Calculated outward shift of the neighbours, maximum shift of a host atom and defect formation energy of aluminium vacancies

We calculated the outward shift of the neighbours, maximum shift of a host atom and defect formation energy of 10 aluminium vacancies. The method was PET-OMat-S+D3(BJ). The calculations ran in UPET.

```
crystal       crystal structure                                                defect  mean outward shift of neighbours (Å)  max. shift of a host atom (Å)  defect formation energy (eV)
Al3InN4                      Cm            Al vacancy (site 1 of 3), cell of 31 atoms                                  0.26                          0.369                         8.857
Al4GaInN6                    Cm            Al vacancy (site 2 of 4), cell of 35 atoms                                  0.20                          0.276                         9.487
AlGaO3                      R32                          Al vacancy, cell of 39 atoms                                  0.17                          0.196                        12.049
Al3GaO6                      R3            Al vacancy (site 3 of 3), cell of 69 atoms                                  0.15                          0.180                        12.047
ScAlInN3                   P3m1                          Al vacancy, cell of 23 atoms                                  0.14                          0.161                         7.450
YSc2Al3N6                    Cm            Al vacancy (6-fold site), cell of 23 atoms                                  0.12                          1.476                         6.856
AlGa5As6                   P3m1                          Al vacancy, cell of 47 atoms                                 -0.21                          0.370                         3.293
Al3In3Sb4As2               P3m1            Al vacancy (site 2 of 3), cell of 47 atoms                                 -0.25                          0.624                         2.427
AlIn3Sb2P2                  R3m                          Al vacancy, cell of 31 atoms                                 -0.47                          2.095                         1.429
Al2SeS                    P-6m2  Al vacancy (next to 1 Al and 3 Se), cell of 31 atoms                                 -0.69                          1.245                         2.249
```

Crystals with a larger maximum shift of a host atom mostly have a lower defect formation energy. Not every pair follows the trend. For the Al vacancy in Al4GaInN6, the maximum shift of a host atom is 0.276 Å and the defect formation energy is 9.487 eV. For the Al vacancy in ScAlInN3, they are 0.161 Å and 7.450 eV. So the Al vacancy in Al4GaInN6 has the larger maximum shift of a host atom but the higher defect formation energy. Take the 4 crystals that contain gallium. Their maximum shifts of a host atom average 0.256 Å. The remaining crystals average 0.995 Å. The defect energies assume neutral defects. They also assume that atoms go to or come from the pure elements.